**Computed values of elastic constant C33 and Young's modulus for crystals of space group P3m1**

The table below lists the elastic constant C33 and Young's modulus of 10 crystals of space group P3m1, all of which I calculated with PBEsol in VASP 6.6.1.

| crystal | C33 (GPa) | Young's modulus (GPa) |
|---|---|---|
| AlGaB2N4 | 667.1 | 353 |
| AlSiCN | 429.1 | 349 |
| LuZnAgP2 | 155.6 | 118 |
| MgZnHgO3 | 227.8 | 77 |
| Al2InSb2As | 102.9 | 71 |
| Zn3Cd3Se5S | 108.0 | 53 |
| Mg3Cd3SeS5 | 89.8 | 47 |
| Hg6SeS5 | 91.2 | 43 |
| Zn2PI | 37.0 | 39 |
| HgCdSe2 | 81.4 | 39 |

The mean Young's modulus is 258 GPa among the 3 crystals that contain aluminium and 59 GPa among those that do not. There is a rough trend in the table. The crystals with a higher elastic constant C33 usually also have a higher Young's modulus. An example that breaks the pattern is MgZnHgO3 compared with LuZnAgP2. Its elastic constant C33 (227.8 GPa) is higher than that of LuZnAgP2 (155.6 GPa), and still its Young's modulus (77 GPa) is lower than the 118 GPa of LuZnAgP2.